# Computed ionisation energy, minimum direct gap and electron affinity of films that contain fluorine

We calculated ionisation energy, minimum direct gap and electron affinity for 14 films that contain fluorine. The method was HSEsol. The program was VASP 6.6.1. The results are listed below. Geometries were taken from a PBEsol relaxation done beforehand.

```
crystal             crystal structure                     film  ionisation energy (eV)  minimum direct gap (eV)  electron affinity (eV)
Sr2Zn2BiAsF2(100)                   –   8 Å, Bi at the surface                     3.1                     0.68                    2.45
Sr2Zn2SbAsF2(100)                   –   8 Å, Sb at the surface                     3.6                     1.22                    2.55
Sr2Zn2AsPF2(100)                    –    8 Å, P at the surface                     4.0                     1.81                    2.21
SrZnAsF(100)                        –   8 Å, As at the surface                     4.1                     1.73                    2.33
Ca2SF2(11-20)                       –  10 Å, Ca at the surface                     5.2                     4.01                    1.24
MgZnNF(11-20)                   P-6m2                    5.3 Å                     5.3                     2.58                    2.89
Ca6Pb4S5F10(11-20)                  –  10 Å, Pb at the surface                     5.5                     3.21                    2.46
SnF2(001)                  P2_12_12_1                   16.3 Å                     6.3                     4.82                    2.07
NaAgH2F4(010)                    C2/m                    8.8 Å                     7.2                     4.68                    2.55
PbF2(001)                  P2_12_12_1                   12.1 Å                     7.4                     5.60                    2.03
SrCdF4(11-20)                    R-3m                    7.9 Å                     8.2                     6.33                    2.14
Ca2BrF3(010)                        –   7 Å, Br at the surface                     8.4                     6.52                    1.96
SrF2(111)                    fluorite                    6.7 Å                     9.3                     8.31                    1.11
CaF2(010)                           –    7 Å, F at the surface                     9.5                     8.46                    1.06
```

The ionisation energy ranges from 3.1 eV for Sr2Zn2BiAsF2(100) to 9.5 eV for CaF2(010). Crystals with a higher ionisation energy mostly have a larger minimum direct gap as well. SrZnAsF(100) and Sr2Zn2AsPF2(100) run against this tendency. The ionisation energy of SrZnAsF(100) is higher, at 4.1 eV against 4.0 eV. Yet its minimum direct gap is smaller, at 1.73 eV against 1.81 eV. The 4 crystals that contain arsenic have a mean ionisation energy of 3.7 eV. The others have a mean of 7.2 eV.